**Band gaps across crystals of space group P3m1 that contain selenium**

Below are band gaps of 9 crystals of space group P3m1 that contain selenium. None of the values is measured. They were computed in Elk with LDA. The structures were relaxed beforehand with PBEsol. Unlike the other columns, the mean atomic mass is taken from the formula.

<table>
<tr><th>crystal</th><th>mean atomic mass (u)</th><th>band gap (eV)</th></tr>
<tr><td>MgCdSeS</td><td>61.9</td><td>1.488</td></tr>
<tr><td>MgCd2Se3</td><td>81.0</td><td>0.804</td></tr>
<tr><td>Zn2TeSe</td><td>84.3</td><td>0.350</td></tr>
<tr><td>MgPbSeS</td><td>85.6</td><td>0.902</td></tr>
<tr><td>ZnCdTeSe</td><td>96.1</td><td>0.000</td></tr>
<tr><td>MgCd2Te2Se</td><td>97.2</td><td>0.696</td></tr>
<tr><td>ScAuSe2</td><td>100.0</td><td>0.000</td></tr>
<tr><td>Cd2TeSe</td><td>107.8</td><td>0.000</td></tr>
<tr><td>Hg2TeSe</td><td>151.9</td><td>0.000</td></tr>
</table>

ZnCdTeSe and MgCd2Te2Se match closely in mean atomic mass (96.1 u, 97.2 u). They part clearly in band gap (0.000 eV, 0.696 eV). The trend is negative. A higher mean atomic mass usually comes with a smaller band gap. MgPbSeS and MgCd2Se3 form an exception. MgPbSeS has a higher mean atomic mass (85.6 u against 81.0 u). Its band gap is larger all the same (0.902 eV against 0.804 eV). The 4 crystals that contain magnesium have a mean band gap of 0.973 eV. The others average 0.070 eV.